**Comparing surface energy, work function and density of states near the Fermi level in films with (100) faces that contain gold**

Here we look at 8 films with (100) faces that contain gold. For each one, the table gives the surface energy, work function and density of states near the Fermi level, calculated with PBE using GPAW 26.7.0.

\begin{tabular}{lrrrrr}
\hline
crystal & crystal structure & film & surface energy (J/m²) & work function (eV) & DOS within 0.2 eV of the Fermi level (states/eV per atom) \\
\hline
Ca6MgAu(100) & C2/m & 5.9 Å & 0.564 & 2.804 & 1.016 \\
AuRhPb4(100) & I422 & 7.1 Å & 0.355 & 3.586 & 0.546 \\
GaAu(100) & Pnma & 12.4 Å & 0.745 & 4.418 & 0.314 \\
CuAu3Sn4(100) & C2/m & 5.5 Å & 0.738 & 4.523 & 0.469 \\
Au3Bi(100) & Pmmn & 7.0 Å & 0.670 & 4.529 & 0.439 \\
Cu2AuSn(100) & Ama2 & 8.9 Å & 0.732 & 4.550 & 0.305 \\
CoAuSi2(100) & Pmn2\_1 & 5.3 Å & 1.278 & 4.615 & 0.510 \\
AuPd(100) & P4/nmm & 8.6 Å & 1.252 & 4.984 & 0.999 \\
\hline
\end{tabular}

In this table, a larger work function mostly comes with a higher surface energy. We should read this as a tendency, since not every pair of crystals follows it. We can see an exception when we compare Au3Bi(100) with GaAu(100). Au3Bi(100) has the larger work function (4.529 eV against 4.418 eV), and yet its surface energy of 0.670 J/m² is lower than the 0.745 J/m² of GaAu(100). For Cu2AuSn(100) the work function is 4.550 eV, and for CoAuSi2(100) it is 4.615 eV, which is very close. The surface energy of the two is not close at all: 0.732 J/m² compared with 1.278 J/m². The crystal with the largest work function is AuPd(100) (4.984 eV), and the one with the smallest work function is Ca6MgAu(100) (2.804 eV).